The transverse speed of sound and longitudinal speed of sound of 16 crystals that contain scandium were computed at the PBE level with the unnamed plane-wave code. The table below gives the results.

```
crystal,transverse speed of sound (km/s),longitudinal speed of sound (km/s)
YSc2AlN4 (R3m),5.1,8.67
Sc4InN5 (R-3m),5.0,8.41
ScAlGa2N4 (Cm),4.8,8.21
ScInN2 (P4/nmm),4.2,7.17
Sc2AsPO8 (I-4m2),4.2,7.72
YScSi2O7 (C2),4.2,7.89
ScZn2Ga3O8 (R-3m),3.6,6.85
ScAlIn2O6 (R3),3.6,6.88
Sc4SeS2O3 (C2),3.4,6.68
BaSc4Si3 (P4/mmm),3.3,5.59
ScIn3O6 (R3),3.2,6.20
ScPb2SbO6 (P4/mmm),3.1,5.47
ScGaAu2O4 (P-3m1),2.3,4.78
LuSc3Au4Sn4 (P-43m),2.2,3.96
Lu3ScAu4Sn4 (P-43m),2.0,3.67
ScInTeS2 (Imm2),1.2,2.33
```

Where the longitudinal speed of sound was higher, the transverse speed of sound was usually higher too. ScIn3O6 and BaSc4Si3 went against this tendency. ScIn3O6 had the higher longitudinal speed of sound (6.20 km/s against 5.59 km/s), yet its transverse speed of sound (3.2 km/s) was lower than that of BaSc4Si3 (3.3 km/s).